# A comparison of density and mean nearest-neighbour distance across crystals of three elements

The table below lists the density and mean nearest-neighbour distance of 16 crystals of three elements, as calculated with r2SCAN+D3(BJ)+SOC in the unnamed code. Unlike the other quantities, the mean atomic mass is not calculated but derived from the chemical formula.

| crystal | structure | mean atomic mass (u) | density (g/cm³) | mean nearest-neighbour distance (Å) |
|---|---|---|---|---|
| Ta5NbC3 | P31m | 114.85 | 13.93 | 2.1789 |
| Hf5NbC3 | P31m | 113.49 | 11.97 | 2.2386 |
| InAg6Sn | Pmm2 | 110.09 | 9.80 | 2.8915 |
| PdTeSe | P3m1 | 104.33 | 7.91 | 2.6093 |
| WSeS | C2/m | 98.29 | 8.45 | 2.4423 |
| InAlSb2 | Pmn2_1 | 96.33 | 5.06 | 2.6940 |
| LaRhSi | P2_13 | 89.97 | 6.97 | 2.5865 |
| Ta3NbC4 | Pm-3m | 85.47 | 12.87 | 2.2259 |
| LuZrN2 | R-3m | 73.55 | 9.86 | 2.3015 |
| Ba2SrO3 | Cmcm | 68.38 | 5.95 | 2.6187 |
| Mg2TeSe | I-42d | 63.80 | 3.62 | 2.6248 |
| Cu3SbS4 | I-42m | 55.08 | 4.81 | 2.2924 |
| YZrN2 | R-3m | 52.04 | 6.64 | 2.3239 |
| AlInP2 | Pmn2_1 | 50.94 | 3.73 | 2.3984 |
| TiMoN2 | P-6m2 | 42.96 | 7.43 | 2.1307 |
| Ti5NbC3 | P31m | 40.92 | 5.19 | 2.1148 |

The density ranges from 3.62 g/cm³ for Mg2TeSe to 13.93 g/cm³ for Ta5NbC3. In general, the density increases with the mean atomic mass, although the correspondence is not strict. One departure concerns InAlSb2 and TiMoN2. With a mean atomic mass of 96.33 u, InAlSb2 exceeds TiMoN2 (42.96 u), while its density, at 5.06 g/cm³, is lower than that of TiMoN2, at 7.43 g/cm³. InAlSb2 has the heavier atoms yet the lower density. This is explained by its volume per atom, 31.6 Å³ as opposed to 9.6 Å³ for TiMoN2, since density is simply the mean atomic mass over the volume per atom. The comparison of PdTeSe with Ta3NbC4 likewise departs from the trend. Here PdTeSe exhibits the higher mean atomic mass (104.33 u versus 85.47 u), yet its density of 7.91 g/cm³ is lower than the 12.87 g/cm³ found for Ta3NbC4. The atoms of PdTeSe take up more room than those of Ta3NbC4, at 21.9 Å³ per atom compared with 11.0 Å³. Because density equals the mean atomic mass divided by the volume per atom, this is sufficient to make PdTeSe the less dense of the two, even though its atoms are heavier. A mean density of 10.99 g/cm³ is found for the 4 crystals that contain niobium, as against 6.69 g/cm³ for the rest of the table.